Crystals of space group P4/mmm that contain silver: calculated density, elastic constant C33 and Poisson's ratio

Calculated values of density, elastic constant C33 and Poisson's ratio are given below for 12 crystals of space group P4/mmm that contain silver. All were obtained with PBEsol in the unnamed plane-wave code.

```
crystal   density (g/cm³)  C33 (GPa)  Poisson's ratio
Ti4Al5Ag              4.6     156.29            0.281
SrIn2Ag               7.2      85.07            0.314
SrCd2Ag               7.3      72.34            0.314
Ta2Al5Ag              7.8     219.89            0.270
Cu5Ag                 9.6     172.62            0.357
VAg3                  9.8     174.03            0.347
AgMo3                10.4     244.63            0.356
CuAg2Rh              10.9     186.19            0.356
NiAgRu2              11.4     285.75            0.339
Co2AgW               13.3     283.55            0.387
AgAu2Sn              13.8     170.50            0.404
AgPt                 16.0     229.94            0.381
```

The Poisson's ratio and the density tend to rise together, with a higher Poisson's ratio usually accompanied by a higher density. One departure from this is found for Cu5Ag compared with NiAgRu2. The Poisson's ratio is higher for Cu5Ag (0.357 against 0.339), but the density is lower (9.6 g/cm³ against 11.4 g/cm³). For AgAu2Sn, a Poisson's ratio of 0.404 is obtained, the highest in the table. The lowest, 0.270, is obtained for Ta2Al5Ag.